Below, 8 films with (11-20) faces are listed together with their electron affinity, surface energy, minimum direct gap and mean nearest-neighbour distance. All values were obtained from calculations with PBEsol in the unnamed code.

| crystal | crystal structure | film | electron affinity (eV) | surface energy (J/m²) | minimum direct gap (eV) | mean nearest-neighbour distance (Å) |
|---|---|---|---|---|---|---|
| In2SbAs(11-20) | R3m | 11.1 Å | 4.2 | 0.45 | 0.44 | 2.6734 |
| Al2GaIn2As5(11-20) | R3m | 6.2 Å | 4.8 | 0.67 | 0.51 | 2.4974 |
| Hg5Te2Se2S(11-20) | R3m | 8.8 Å | 4.5 | 0.14 | 0.60 | 2.6148 |
| In3AsP2(11-20) | P3m1 | 6.3 Å | 4.6 | 0.67 | 0.81 | 2.5467 |
| Al2GaP3(11-20) | P3m1 | 7.7 Å | 4.4 | 0.95 | 1.45 | 2.3330 |
| Ga4InAs5(11-20) | R3m | 4.1 Å | 3.7 | 0.51 | 1.69 | 2.4182 |
| MgZnSe2(11-20) | R3m | 10.2 Å | 3.8 | 0.44 | 2.13 | 2.4416 |
| Li2TaNbO6(11-20) | R-3 | 5.2 Å | 3.5 | 0.94 | 3.40 | 1.8638 |

As a rule, crystals whose minimum direct gap is larger have a smaller mean nearest-neighbour distance. The tendency is not followed by MgZnSe2(11-20) and Al2GaP3(11-20). Although the minimum direct gap of MgZnSe2(11-20) is larger (2.13 eV against 1.45 eV), its mean nearest-neighbour distance is larger than that of Al2GaP3(11-20) (2.4416 Å against 2.3330 Å). Among the crystals listed, Li2TaNbO6(11-20) has the largest minimum direct gap, at 3.40 eV, and In2SbAs(11-20) the smallest, at 0.44 eV. For the 4 crystals that contain indium, the mean minimum direct gap amounts to 0.86 eV. For all others it is 1.90 eV.